## Crystals that contain gold: volume per atom and formation energy

Here are volume per atom and formation energy for 10 crystals that contain gold. All values come from PET-MAD-S 1.6 calculations run in UPET.

```
crystal	structure	volume per atom (Å³)	formation energy (eV/atom)
GaAgAu2	F-43m	17.3	0.01
InAuSn	I4mm	23.0	-0.01
AgAu3	I4/mmm	17.7	-0.03
AgAu2	P-3m1	17.7	-0.03
Au2SnS3	Imm2	23.7	-0.13
Au2GePbSe4	I-4	28.1	-0.13
In5Ag2Au3	Pm	21.7	-0.13
Na2AuSn	F-43m	21.1	-0.34
La2InAu2Ge	P3m1	25.2	-0.85
Rb5AuSe3	P-62m	41.4	-0.99
```

Volume per atom and formation energy tend to move in opposite directions here: where the volume per atom is larger, the formation energy is mostly lower. Compare InAuSn with Na2AuSn: volume per atom is 23.0 Å³ and 21.1 Å³, formation energy is -0.01 eV/atom and -0.34 eV/atom. So InAuSn has the larger volume per atom but the higher formation energy. The volume per atom of Rb5AuSe3 is largest in the table at 41.4 Å³, while that of GaAgAu2 is smallest at 17.3 Å³.